Minimum direct gaps of crystals that contain aluminium

For 9 crystals that contain aluminium I have computed the minimum direct gaps with PBEsol+D3, using SIESTA 5.4.2. The results are collected in the table below. The crystal structures used here had previously been relaxed with PBE. Note that only the mean atomic mass is not calculated here: it is determined by the formula.

| crystal | mean atomic mass (u) | minimum direct gap (eV) |
|---|---|---|
| AlGaO3 (R3c) | 28.9 | 3.60 |
| LaAlO3 (I4/mcm) | 42.8 | 3.56 |
| LaAlO3 (cubic perovskite) | 42.8 | 3.51 |
| LaAlO3 (R-3c) | 42.8 | 4.00 |
| AlIn2P3 (P3m1) | 58.3 | 1.12 |
| La2AlTlO6 (P4/mmm) | 60.5 | 1.18 |
| AlSb (zinc blende) | 74.4 | 1.26 |
| GaAlSb2 (R3m) | 85.1 | 0.20 |
| Al2InSb3 (P3m1) | 89.0 | 0.49 |

Of the crystals in the table, LaAlO3 (R-3c) has the largest minimum direct gap, 4.00 eV, and GaAlSb2 the smallest, 0.20 eV. There is a tendency, though not a strict one, for the mean atomic mass to decrease as the minimum direct gap increases. A counterexample: AlSb (minimum direct gap 1.26 eV, mean atomic mass 74.4 u) and AlIn2P3 (minimum direct gap 1.12 eV, mean atomic mass 58.3 u). The minimum direct gap of AlSb is larger, yet its mean atomic mass is higher.